### A survey of volume per atom, density, band gap and effective electron mass in crystals that contain oxygen

The table below lists the calculated volume per atom, density, band gap and effective electron mass of 9 crystals that contain oxygen, obtained with BLYP+D3 in SIESTA.

| crystal | volume per atom (Å³) | density (g/cm³) | band gap (eV) | electron mass (mₑ) |
|---|---|---|---|---|
| MgZn3O4 (Pmm2) | 12.48 | 4.730 | 1.43 | 0.22 |
| CaZn2CdO4 (Amm2) | 15.40 | 4.679 | 0.98 | 0.22 |
| Mg3ZnSO3 (Amm2) | 11.81 | 3.838 | 1.14 | 0.26 |
| Al2GaInO6 (R3) | 10.26 | 5.413 | 2.82 | 0.28 |
| Mg3ZnO4 (Cmmm) | 9.62 | 4.365 | 3.44 | 0.31 |
| Mg3ZnS2O2 (Cmmm) | 14.35 | 3.390 | 2.07 | 0.32 |
| Rb2K2Br2O (I4/mmm) | 36.05 | 2.796 | 0.92 | 0.37 |
| SiGeSnO6 (P1) | 14.33 | 4.060 | 2.45 | 0.46 |
| Si2GeO6 (C2) | 12.68 | 3.271 | 4.27 | 0.56 |

On average, the effective electron mass comes to 0.27 mₑ for the 5 crystals that contain zinc and to 0.42 mₑ for the others. Broadly, crystals with a higher density tend to have a smaller effective electron mass. Al2GaInO6 does not fit this tendency: its density is higher than that of CaZn2CdO4 (5.413 g/cm³ against 4.679 g/cm³), yet its effective electron mass is larger (0.28 mₑ against 0.22 mₑ). Not all of these crystals need be possible to make, and calculations of this kind cannot settle the question. Some exist only on paper.